**Table of mean nearest-neighbour distance and surface energy for films that contain magnesium**

The table below lists the mean nearest-neighbour distance and surface energy of 9 films that contain magnesium, as calculated with SevenNet-0 in SevenNet.

\begin{tabular}{lrrrr}
\hline
crystal & crystal structure & film & mean nearest-neighbour distance (Å) & surface energy (J/m²) \\
\hline
Mg2Sn(110) & antifluorite & 4.8 Å & 2.930 & 0.6 \\
MgZnO2(001) & I4\_1/amd & 4.3 Å & 2.131 & 0.7 \\
MgCuO2(100) & Pmn2\_1 & 9.9 Å & 1.921 & 0.9 \\
Mg2MnB6(001) & C2/m & 6.1 Å & 1.876 & 1.6 \\
Mg2SnO4(100) & Pbam & 5.2 Å & 1.977 & 1.4 \\
BaMg2Pb2(100) & P4/nmm & 9.9 Å & 3.075 & 0.4 \\
Mg2SbN3(100) & Cmc2\_1 & 10.3 Å & 2.014 & 1.2 \\
MgZnCd3Te5(11-20) & R3m & 9.0 Å & 2.748 & 0.2 \\
Mg2ZnCdO4(11-20) & R-3m & 6.1 Å & 2.045 & 1.5 \\
\hline
\end{tabular}

As the mean nearest-neighbour distance increases, the surface energy mostly decreases. Not every pair follows this pattern. For Mg2ZnCdO4(11-20) the mean nearest-neighbour distance is 2.045 Å and for MgCuO2(100) it is 1.921 Å, so Mg2ZnCdO4(11-20) has the larger mean nearest-neighbour distance, yet the surface energy of Mg2ZnCdO4(11-20), 1.5 J/m², is higher than the 0.9 J/m² of MgCuO2(100). The surface energy ranges from 0.2 J/m² for MgZnCd3Te5(11-20) to 1.6 J/m² for Mg2MnB6(001).